Calculated maximum gap near the Fermi level and change in volume per atom of point defects in crystals that contain sulfur

For 8 point defects in crystals that contain sulfur, I calculated the maximum gap near the Fermi level and change in volume per atom with r2SCAN+D3(BJ), using the unnamed plane-wave code. The values are collected below.

| crystal | crystal structure | defect | max. gap near the Fermi level (eV) | change in volume (%) |
|---|---|---|---|---|
| Zr3Se4S2 | P-3m1 | N-doped, cell of 36 atoms | 0.3 | -2.02 |
| ZrS2 | CdI2 type | P-doped, cell of 27 atoms | 0.8 | -1.41 |
| MoSeS | P-6m2 | 12.5% P | 0.5 | -0.97 |
| W2Mo3Se7S3 | Cm | As-doped, cell of 30 atoms | 0.8 | -0.65 |
| Mo2SBr2 | Cmcm | Cl-doped, cell of 30 atoms | 1.2 | -0.65 |
| Mo4Se5S3 | Cm | W-doped, cell of 24 atoms | 1.0 | 0.10 |
| CuBS2 | I-42d | Cd-doped, cell of 40 atoms | 1.8 | 1.86 |
| ZnS | wurtzite | 12.5% Te | 2.1 | 5.18 |

Crystals with a larger maximum gap near the Fermi level tend to have a larger change in volume per atom as well, although the trend is not strict. Compare P-doped ZrS2 with MoSeS with 12.5% P. The maximum gap near the Fermi level is 0.8 eV for P-doped ZrS2 and 0.5 eV for MoSeS with 12.5% P, so it is larger for P-doped ZrS2, yet the change in volume per atom of P-doped ZrS2, -1.41 %, is smaller than the -0.97 % of MoSeS with 12.5% P. The maximum gap near the Fermi level ranges from 0.3 eV for N-doped Zr3Se4S2 to 2.1 eV for ZnS with 12.5% Te. Of the crystals listed, 4 contain selenium. Their mean maximum gap near the Fermi level is 0.7 eV, while the others have a mean of 1.5 eV.